**Table of mean nearest-neighbour distance and density for crystals that contain palladium**

For 14 crystals that contain palladium, this entry gives mean nearest-neighbour distance and density as obtained from SevenNet-0 calculations in SevenNet 0.13.0. Unlike the other columns, the mean atomic mass requires no calculation beyond the formula.

```
crystal       structure  mean atomic mass (u)  mean nearest-neighbour distance (Å)  density (g/cm³)
Ni3Pd3Si2Ge         P-6                 69.35                                 2.38              8.8
NiPd2RuGe2       P4/nmm                 86.31                                 2.43              9.8
CoPdRu2Si2        P-6m2                 70.61                                 2.44              9.0
Pd2SiGe            P4mm                 78.39                                 2.47              8.4
Al3Pd2            P-3m1                 58.76                                 2.55              6.0
CaPd2Si2         I4/mmm                 61.82                                 2.59              5.8
InNiPd           P4/nmm                 93.31                                 2.63              9.6
Fe2PdPt          P4/mmm                103.30                                 2.69             12.3
PdTe2         CdI2 type                120.54                                 2.73              7.8
PdRh             P4/mmm                104.66                                 2.74             11.7
PdPt2            I4/mmm                165.53                                 2.78             17.7
Pd3Sn        Cu3Au type                109.49                                 2.86             11.0
TaPd               R-3m                143.69                                 2.86             14.3
SmCdPd            P-62m                123.06                                 2.93              8.9
```

A higher mean atomic mass goes, on the whole, with a larger mean nearest-neighbour distance. NiPd2RuGe2 runs against this tendency: its mean atomic mass of 86.31 u is higher than that of CaPd2Si2 (61.82 u), yet its mean nearest-neighbour distance, 2.43 Å, is smaller than the 2.59 Å of CaPd2Si2. Likewise, Ni3Pd3Si2Ge has a higher mean atomic mass than Al3Pd2 (69.35 u compared with 58.76 u), while its mean nearest-neighbour distance is smaller, at 2.38 Å against 2.55 Å. The mean nearest-neighbour distance ranges from 2.38 Å for Ni3Pd3Si2Ge to 2.93 Å for SmCdPd.